## Defect formation energy, maximum shift of a host atom and density of states near the Fermi level in a set of scandium interstitials

For 6 scandium interstitials, the defect formation energy, maximum shift of a host atom and density of states near the Fermi level were calculated with PBEsol using the unnamed plane-wave code, and the results are collected in the table below.

\begin{tabular}{lrrrrr}
\hline
crystal & crystal structure & defect & defect formation energy (eV) & max. shift of a host atom (Å) & DOS within 0.4 eV of the Fermi level (states/eV per atom) \\
\hline
Sc8N5 & R-3m & Sc interstitial, cell of 53 atoms & 4.7 & 0.33 & 0.4 \\
Sc5As4Se & I4/m & Sc interstitial, cell of 31 atoms & 4.3 & 0.43 & 0.4 \\
Sc4InN3 & P6\_3/mmc & Sc interstitial, cell of 49 atoms & 2.6 & 0.91 & 0.3 \\
Sc7P3 & P6\_3mc & Sc interstitial, cell of 41 atoms & 3.1 & 0.68 & 1.0 \\
ScInCu & P6\_3/mmc & Sc interstitial, cell of 37 atoms & 1.4 & 1.01 & 0.7 \\
Sc8Se & P-62m & Sc interstitial, cell of 28 atoms & 3.1 & 0.66 & 1.3 \\
\hline
\end{tabular}

Taken as a whole, the table suggests that a lower defect formation energy usually accompanies a larger maximum shift of a host atom. At 1.01 Å, the maximum shift of a host atom of the Sc interstitial in ScInCu exceeds that of every other entry, and at 0.33 Å, the maximum shift of a host atom of the Sc interstitial in Sc8N5 is below all the rest. All defects are taken as neutral, with energies referred to exchange of atoms with the pure elements.